# Data set of films with (001) faces with electron affinity, ionisation energy and band gap

The data set covers 15 films with (001) faces. For each of them it gives the electron affinity, ionisation energy and band gap, calculated with PBEsol using VASP 6.6.1.

| crystal | crystal structure | film | electron affinity (eV) | ionisation energy (eV) | band gap (eV) |
|---|---|---|---|---|---|
| Ta2ZnO6(001) | C2 | 5.8 Å | 2.1 | 5.98 | 3.83 |
| MgSn2O5(001) | Cmcm | 5.1 Å | 5.7 | 5.91 | 0.21 |
| LiScO2(001) | P4_12_12 | 9.9 Å | 1.6 | 5.06 | 3.47 |
| HfTiO4(001) | C2/m | 14.5 Å | 4.0 | 6.91 | 2.92 |
| RbF(001) | rock salt | 11.2 Å | 0.7 | 5.74 | 5.00 |
| Zr2Hf3O10(001) | – | 8 Å, Zr at the surface | 2.1 | 5.08 | 3.01 |
| Zn3W3Se4O8(001) | – | 7 Å, Se at the surface | 4.4 | 4.78 | 0.34 |
| Al2Ga2GeO8(001) | C2/m | 22.9 Å | 5.3 | 6.76 | 1.48 |
| BiPO4(001) | Cmcm | 3.6 Å | 4.0 | 7.09 | 3.08 |
| K3SbS4(001) | I-43m | 7.7 Å | 3.6 | 5.85 | 2.26 |
| Li2TiF6(001) | P4_2/mnm | 8.9 Å | 3.7 | 8.37 | 4.67 |
| CsCl(001) | – | 14 Å, Cs at the surface | 1.1 | 5.82 | 4.73 |
| Cu2S(001) | P4_32_12 | 13.0 Å | 3.6 | 4.57 | 0.94 |
| CsBSe3(001) | P2_1/c | 8.9 Å | 2.9 | 4.56 | 1.65 |
| YNbO4(001) | P2/c | 13.1 Å | 3.9 | 7.24 | 3.34 |

Of all entries, MgSn2O5(001) has the largest electron affinity (5.7 eV) and RbF(001) the smallest (0.7 eV). A larger electron affinity usually comes with a smaller band gap in this table, with some exceptions. For Li2TiF6(001) and Zr2Hf3O10(001) the tendency is reversed: electron affinity 3.7 eV against 2.1 eV, band gap 4.67 eV against 3.01 eV, so Li2TiF6(001) has the larger electron affinity but the larger band gap. HfTiO4(001) and Cu2S(001) form a further exception. The electron affinity of HfTiO4(001), 4.0 eV, is larger than the 3.6 eV of Cu2S(001), whereas the band gap of HfTiO4(001), 2.92 eV, is larger than the 0.94 eV of Cu2S(001).